The table below gives density, formation energy and volume per atom for 12 crystals of space group Cmmm, calculated with PBE using VASP 6.6.1. The column with the mean atomic mass was not calculated. It is simply worked out from the chemical formula.

```
crystal     mean atomic mass (u)  density (g/cm³)  formation energy (eV/atom)  volume per atom (Å³)
TiV2MoO8                   31.14             4.89                     -2.3986                10.569
IrRuO4                     59.55             9.15                     -0.9405                10.802
Al4NiCuIr2                 76.83             9.64                     -0.6878                13.233
SrCaZr2O6                  40.61             4.86                     -3.2731                13.874
TiAl2                      33.94             3.53                     -0.4324                15.948
TaW5                      183.36            18.52                     -0.0665                16.442
Zr3HfS4O4                  53.70             5.15                     -2.3497                17.319
Zr2Ag                      96.77             7.65                      0.0480                20.994
NbPSe4                     73.29             5.17                     -0.1799                23.552
CaGe2                      61.78             4.32                     -0.3835                23.774
Sr2Cl2O                    52.43             3.53                     -2.4596                24.686
MoTe2Se9                   88.49             3.84                      0.3784                38.229
```

Across the table, a higher mean atomic mass tends to go with a higher formation energy. Zr3HfS4O4 and TiAl2 go against this tendency. Zr3HfS4O4 has the higher mean atomic mass of the two (53.70 u against 33.94 u), yet its formation energy (-2.3497 eV/atom) is lower than that of TiAl2 (-0.4324 eV/atom).

On average, the formation energy is -2.2843 eV/atom for the 5 crystals that contain oxygen, and -0.1891 eV/atom for the rest. The formation energy ranges from -3.2731 eV/atom for SrCaZr2O6 to 0.3784 eV/atom for MoTe2Se9.